# Vanadium-doped crystals: distance to the site's neighbours and maximum atomic spin moment

The table lists the distance to the site's neighbours and maximum atomic spin moment of 9 vanadium-doped crystals. All values were calculated with rVV10 in the unnamed code.

```
crystal,crystal structure,defect,mean distance to neighbours (Å),max. spin moment of an atom (μB)
Hf5Te3Se7,P3m1,"V-doped, cell of 45 atoms",2.711,1.6
TaSe2,P-6m2,"V-doped, cell of 36 atoms",2.586,1.5
NbSe2,P6_3/mmc,"V-doped, cell of 24 atoms",2.582,1.3
TiSe2,CdI2 type,"V-doped, cell of 27 atoms",2.557,1.2
TaS2,R3m,"V-doped, cell of 24 atoms",2.453,1.2
TiS2,CdI2 type,"V-doped, cell of 27 atoms",2.406,0.8
SiS2,CdI2 type,"V-doped, cell of 27 atoms",2.392,0.9
SiSe2,Ibam,"V-doped, cell of 36 atoms",2.367,1.0
GeS2,P4_2/nmc,"V-doped, cell of 24 atoms",2.212,0.8
```

The distance to the site's neighbours ranges from 2.212 Å for V-doped GeS2 to 2.711 Å for V-doped Hf5Te3Se7. As a rule, the distance to the site's neighbours is larger where the maximum atomic spin moment is larger. The rule is not strict.

Compare V-doped SiSe2 and V-doped TiS2. The maximum atomic spin moment of V-doped SiSe2 is larger: 1.0 μB against 0.8 μB. But its distance to the site's neighbours is smaller: 2.367 Å against 2.406 Å. The mean distance to the site's neighbours is 2.366 Å for the 4 crystals that contain sulfur, and 2.561 Å for the rest.